### Calculated values: band gap, effective electron mass and effective hole mass of single layers

This table gives calculated band gap, effective electron mass and effective hole mass for 7 single layers. The calculations used LDA and were run in GPAW. Before these calculations, all structures had been relaxed using r2SCAN+rVV10.

```
crystal      band gap (eV)  electron mass (mₑ)  hole mass (mₑ)
BN                   4.509                0.81           0.613
SnPS3                1.615                0.81           8.798
MoTeSe               1.278                0.59           0.807
WTe2                 1.069                0.30           0.404
Ge5Sn3Se4S4          0.831                0.29           0.481
GeSnSb4Te8           0.543                0.10           0.422
SnPbTe2              0.889                0.10           0.086
```

Crystals with a larger effective hole mass generally have a larger effective electron mass as well. Compared with BN, MoTeSe has a larger effective hole mass (0.807 mₑ versus 0.613 mₑ) but a smaller effective electron mass (0.59 mₑ versus 0.81 mₑ), contrary to the general pattern.